Computed work function and density of states near the Fermi level of films with (010) faces that contain oxygen

This table collects work function and density of states near the Fermi level for 9 films with (010) faces that contain oxygen, each calculated with LDA in SIESTA 5.4.2. The calculations start from structures already relaxed with PBEsol.

\begin{tabular}{lrrrr}
\hline
crystal & crystal structure & film & work function (eV) & DOS within 0.2 eV of the Fermi level (states/eV per atom) \\
\hline
NaLiTi2O4(010) & C2/m & 4.4 Å & 2.62 & 0.2 \\
Li2VMoO4(010) & C2/m & 5.5 Å & 3.51 & 0.3 \\
Ag3O4(010) & P2\_1/c & 13.8 Å & 6.47 & 0.6 \\
RuWO5(010) & Amm2 & 5.9 Å & 5.28 & 0.5 \\
NbWO4(010) & Cmmm & 14.1 Å & 5.23 & 0.5 \\
TiVO4(010) & Cmmm & 9.8 Å & 5.43 & 0.4 \\
BaSrCuO3(010) & Imm2 & 6.0 Å & 3.05 & 0.4 \\
Co3PdPt2O6(010) & C2/m & 12.7 Å & 4.76 & 0.5 \\
CrCo2Pd3O6(010) & C2/m & 12.8 Å & 4.77 & 0.5 \\
\hline
\end{tabular}

The work function is largest for Ag3O4(010) and smallest for NaLiTi2O4(010), at 6.47 eV and 2.62 eV respectively. As a rule, the entries with a higher density of states near the Fermi level are also those with a larger work function. The trend does not hold for Co3PdPt2O6(010) and TiVO4(010). Although the density of states near the Fermi level of Co3PdPt2O6(010) is higher (0.5 states/eV per atom versus 0.4 states/eV per atom), its work function is smaller (4.76 eV versus 5.43 eV).